## Crystals of space group R3m that contain nitrogen: band gaps

Here you find calculated band gaps for 10 crystals of space group R3m that contain nitrogen. The method is LDA, and the program is GPAW. Structure relaxation was a separate step. It used another method, PBEsol. No calculation is needed for the mean atomic mass. The formula gives it.

```
crystal    mean atomic mass (u)  band gap (eV)
LiCNO                        12           4.53
NaCNO                        16           4.18
KCNO                         20           4.15
GaAlN2                       31           2.86
SiGe4SnN8                    39           1.97
B2PN                         17           0.15
GaBAsN                       42           0.00
HfTaCN                       96           0.00
TiVCN                        31           0.00
AlGaAsN                      46           0.00
```

As a rule, a higher mean atomic mass comes with a smaller band gap. There may be exceptions. Not all crystals follow it. GaAlN2 has a higher mean atomic mass than B2PN, 31 u versus 17 u. Its band gap, however, is larger: 2.86 eV versus 0.15 eV. Take the 3 crystals that contain oxygen. On average, their band gap is 4.29 eV. The other crystals average 0.71 eV.